Films with (001) faces: surface energy and band gap

The table lists the surface energy and band gap of 10 films with (001) faces, calculated with r2SCAN in GPAW 26.7.0.

| crystal | crystal structure | film | surface energy (J/m²) | band gap (eV) |
|---|---|---|---|---|
| GeO2(001) | rutile | 7.2 Å | 2.50 | 1.143 |
| ZrTa2C3(001) | I4/mmm | 6.8 Å | 1.78 | 0.000 |
| SiGeO4(001) | P2_1 | 14.1 Å | 1.77 | 3.571 |
| IrGe(001) | Pnma | 9.4 Å | 1.65 | 0.000 |
| HfN(001) | rock salt | 13.5 Å | 1.60 | 0.000 |
| VC(001) | rock salt | 22.6 Å | 1.28 | 0.000 |
| SrSi2(001) | P4_132 | 6.5 Å | 0.91 | 0.000 |
| Sn(001) | I4_1/amd | 11.1 Å | 0.50 | 0.000 |
| In(001) | I4/mmm | 20.2 Å | 0.41 | 0.000 |
| MgSe(001) | rock salt | 13.6 Å | 0.40 | 2.511 |

The surface energy is highest for GeO2(001), at 2.50 J/m², and lowest for MgSe(001), at 0.40 J/m². No clear link between band gap and surface energy appears in these values. Mean surface energy: 1.97 J/m² for the 3 crystals that contain germanium, 0.98 J/m² for the rest.